Calculated surface energy, minimum direct gap and electron affinity of films with (100) faces that contain sulfur

Here we have 11 films with (100) faces that contain sulfur. For each one the table gives the surface energy, minimum direct gap and electron affinity. These are calculated values, from r2SCAN runs in VASP 6.6.1.

| crystal | crystal structure | film | surface energy (J/m²) | minimum direct gap (eV) | electron affinity (eV) |
|---|---|---|---|---|---|
| Lu4S5O(100) | C2 | 14.7 Å | 0.72 | 2.979 | 2.911 |
| Mg2SeS(100) | Pmmn | 3.8 Å | 0.65 | 2.499 | 3.138 |
| BPS4(100) | I-4 | 5.3 Å | 0.50 | 2.860 | 3.389 |
| Ag2S3(100) | Fdd2 | 15.0 Å | 0.49 | 1.222 | 4.308 |
| CuSbS2(100) | Pnma | 9.0 Å | 0.46 | 0.709 | 4.736 |
| Cd5Se2S3(100) | I-4m2 | 6.3 Å | 0.45 | 1.932 | 3.983 |
| InAgS2(100) | Pna2_1 | 10.5 Å | 0.43 | 1.215 | 4.693 |
| ZrHfS4(100) | I-4m2 | 10.1 Å | 0.34 | 1.759 | 5.071 |
| Cd3Se2S(100) | I-4m2 | 4.3 Å | 0.33 | 2.287 | 3.697 |
| Ag2S(100) | P4_32_12 | 8.9 Å | 0.33 | 1.216 | 4.445 |
| CdHgS2(100) | Pmn2_1 | 4.2 Å | 0.27 | 2.206 | 3.931 |

The minimum direct gap and the electron affinity tend to move in opposite directions in this table. A crystal with a larger minimum direct gap will most often have a smaller electron affinity. A few may break the pattern. The trend does not hold for every pair. Compare ZrHfS4(100) with InAgS2(100). The minimum direct gap of ZrHfS4(100) is 1.759 eV, that of InAgS2(100) is 1.215 eV. But the electron affinity of ZrHfS4(100) is larger, at 5.071 eV against 4.693 eV. The mean minimum direct gap is 1.218 eV for the 3 crystals that contain silver. It is 2.154 eV for the others in the table.